Calculated Fermi velocity, net spin moment per atom and degree of spin polarisation near the Fermi level of crystals that contain iron

We start with 10 crystals that contain iron. Their Fermi velocity, net spin moment per atom and degree of spin polarisation near the Fermi level were calculated with WC in Quantum ESPRESSO 7.5, and the table shows the results. The structures themselves come from an earlier relaxation with r2SCAN, not from the method used for the properties.

\begin{tabular}{lrrrr}
\hline
crystal & structure & mean Fermi velocity (×10⁵ m/s) & net moment per atom (μB) & degree of spin polarisation (\%) \\
\hline
FeCo2Pb & Heusler & 1.790 & 1.413 & 71 \\
GaFeCo2 & Heusler & 6.229 & 1.254 & 60 \\
FeNiPt2 & P4/mmm & 3.342 & 1.196 & 56 \\
ZnFeCo2 & Heusler & 2.578 & 1.219 & 49 \\
Fe2RuSn & F-43m & 3.159 & 1.323 & 48 \\
Fe2NiSn & F-43m & 3.733 & 1.300 & 39 \\
Fe2CoSn & F-43m & 3.227 & 1.392 & 34 \\
Fe2PtSn & F-43m & 4.897 & 1.367 & 26 \\
Fe2IrSn & F-43m & 3.766 & 1.346 & 18 \\
InFeCo2 & Heusler & 5.115 & 1.283 & 10 \\
\hline
\end{tabular}

If you compare the net spin moment per atom with the Fermi velocity crystal by crystal, no clear trend appears. The net spin moment per atom is largest for FeCo2Pb (1.413 μB) and smallest for FeNiPt2 (1.196 μB). It helps to split the table in two. Of the crystals, 5 contain tin, and their mean net spin moment per atom is 1.346 μB, whereas the other crystals have a mean of 1.273 μB.